## Results: outward shift of the neighbours, defect formation energy and maximum shift of a host atom of point defects in crystals that contain bismuth

This section reports the outward shift of the neighbours, defect formation energy and maximum shift of a host atom of 16 point defects in crystals that contain bismuth. The values were calculated with SevenNet 0.13.0, using SevenNet-0+D3(BJ).

```
crystal      crystal structure                                                       defect  mean outward shift of neighbours (Å)  defect formation energy (eV)  max. shift of a host atom (Å)
BiTe                     P-3m1                   Bi vacancy (site 3 of 3), cell of 35 atoms                                  0.14                           1.3                          0.185
BiSbTe2Se                  R3m            Sb-on-Se antisite (6-fold site), cell of 30 atoms                                  0.05                           0.9                          0.073
LaGa2BiO6                   R3            Bi-on-Ga antisite (site 1 of 2), cell of 30 atoms                                  0.15                           3.4                          1.075
Bi3SbTe4Se2                  –  Te vacancy (next to 1 Bi and 2 Sb), sheet, cell of 19 atoms                                  0.01                           1.0                          0.207
BiSb3Te6                   R3m            Bi-on-Sb antisite (site 1 of 3), cell of 30 atoms                                  0.05                          -0.2                          0.066
Bi2SbTe3                  P3m1                   Sb vacancy (6-fold site), cell of 35 atoms                                  0.01                           0.9                          0.147
Bi4Sb2Te5Se               P3m1            Sb-on-Bi antisite (site 3 of 4), cell of 36 atoms                                 -0.03                           0.3                          0.064
BiSbS3                      Cm                   S vacancy (next to 2 Sb), cell of 29 atoms                                  0.10                           0.8                          0.368
AlBiO3                     R3c                                  O vacancy, cell of 39 atoms                                  0.16                           5.5                          0.545
BiSCl                     Pnma                                  S vacancy, cell of 23 atoms                                 -0.19                           1.7                          0.628
Li3Bi                 P6_3/mmc                  Li vacancy (11-fold site), cell of 23 atoms                                 -0.11                           1.1                          0.448
BiSb3Te5Se                 R3m            Te-on-Sb antisite (site 2 of 3), cell of 30 atoms                                  0.02                           0.5                          0.031
SrBi2O6                  P-31m                                  O vacancy, cell of 26 atoms                                  0.06                           1.7                          0.267
Bi3SbTe6                   R3m            Sb-on-Bi antisite (site 3 of 3), cell of 30 atoms                                 -0.05                           0.3                          0.062
Bi2Sb2Se3S3                R3m             Sb-on-S antisite (site 2 of 3), cell of 30 atoms                                  0.09                           0.9                          0.184
BiSBr                     Pnma                                  S vacancy, cell of 23 atoms                                 -0.17                           1.7                          0.618
```

Of the crystals listed, the Bi-on-Ga antisite in LaGa2BiO6 has the largest maximum shift of a host atom, 1.075 Å, and the Te-on-Sb antisite in BiSb3Te5Se has the smallest maximum shift of a host atom, 0.031 Å. In general, the defect formation energy is higher where the maximum shift of a host atom is larger. This does not hold for the Bi-on-Sb antisite in BiSb3Te6 compared with the Te-on-Sb antisite in BiSb3Te5Se. With a larger maximum shift of a host atom, 0.066 Å versus 0.031 Å, the Bi-on-Sb antisite in BiSb3Te6 nonetheless has a lower defect formation energy, -0.2 eV versus 0.5 eV. Only neutral defects are treated, and atoms added or removed are exchanged with the pure elements.